## Crystals of space group P2_1, calculated density and mean nearest-neighbour distance

The table lists the density and mean nearest-neighbour distance of 16 crystals of space group P2_1, calculated with PBE in GPAW. The mean atomic mass given in the table derives from the formula alone.

| crystal | density (g/cm³) | mean nearest-neighbour distance (Å) | mean atomic mass (u) |
|---|---|---|---|
| ZnTl2Br4 | 5.2 | 2.693 | 113.39 |
| PdWGe2 | 11.4 | 2.564 | 108.88 |
| PdRuGe2 | 9.7 | 2.507 | 88.19 |
| CoIrSiGe | 11.2 | 2.400 | 87.97 |
| CoPdGe2 | 8.8 | 2.402 | 77.65 |
| FePtSi2 | 10.0 | 2.430 | 76.77 |
| NiRuSiGe | 8.3 | 2.420 | 65.12 |
| KAgGeS3 | 3.3 | 2.428 | 52.63 |
| HfTiO4 | 7.4 | 1.998 | 48.39 |
| ZrTiS4 | 3.8 | 2.452 | 44.56 |
| Al2CoNi | 5.8 | 2.405 | 42.90 |
| GeSnO4 | 4.2 | 1.844 | 42.56 |
| CsSbH2O4 | 3.6 | 1.526 | 40.09 |
| SiGeS4 | 2.5 | 2.169 | 38.16 |
| ScAlInN3 | 4.7 | 1.988 | 38.13 |
| TiSiO4 | 2.0 | 1.697 | 23.32 |

The mean nearest-neighbour distance ranges from 1.526 Å for CsSbH2O4 to 2.693 Å for ZnTl2Br4. The mean nearest-neighbour distance and the mean atomic mass tend to increase together across the table. ZrTiS4 departs from this tendency: its mean nearest-neighbour distance is larger than that of CoIrSiGe (2.452 Å against 2.400 Å), yet its mean atomic mass is lower (44.56 u against 87.97 u). Another exception concerns KAgGeS3 and CoPdGe2. The mean nearest-neighbour distance of KAgGeS3, 2.428 Å, is larger than that of CoPdGe2, 2.402 Å, yet the mean atomic mass of KAgGeS3, 52.63 u, is lower than that of CoPdGe2, 77.65 u. CoIrSiGe and Al2CoNi differ little in mean nearest-neighbour distance, 2.400 Å compared with 2.405 Å, but considerably in mean atomic mass, 87.97 u compared with 42.90 u. The volumes here were calculated with PBE, which typically yields values slightly above the measured ones and hence slightly low densities.